**Crystals of three elements: band gap, density and mean nearest-neighbour distance**

The entries in the table are the band gap, density and mean nearest-neighbour distance of 9 crystals of three elements, computed with HSE06 in the unnamed code.

| crystal | structure | band gap (eV) | density (g/cm³) | mean nearest-neighbour distance (Å) |
|---|---|---|---|---|
| Hg3PbS4 | P-43m | 1.188 | 6.9 | 2.611 |
| LiBF4 | Cmcm | 10.823 | 2.3 | 1.489 |
| Ti2AlMo | P4/mmm | 0.000 | 5.7 | 2.722 |
| TiSn3O8 | C222 | 4.519 | 5.7 | 1.994 |
| Mg2Sc6N | Fm-3m | 0.000 | 2.9 | 2.433 |
| LaZnSi | P6_3/mmc | 0.000 | 5.7 | 2.718 |
| Ag2SiSe3 | Cmc2_1 | 1.571 | 5.3 | 2.385 |
| ScIn3N4 | P-43m | 2.091 | 6.1 | 2.121 |
| Ta2Pd5Ir5 | P2/c | 0.000 | 17.3 | 2.688 |

As a rule, though not always, a crystal with a larger band gap has a smaller mean nearest-neighbour distance. Hg3PbS4 and Mg2Sc6N show that the rule can fail. The band gap is larger for Hg3PbS4 (1.188 eV) than for Mg2Sc6N (0.000 eV), whereas the mean nearest-neighbour distance is larger for Hg3PbS4 (2.611 Å) than for Mg2Sc6N (2.433 Å).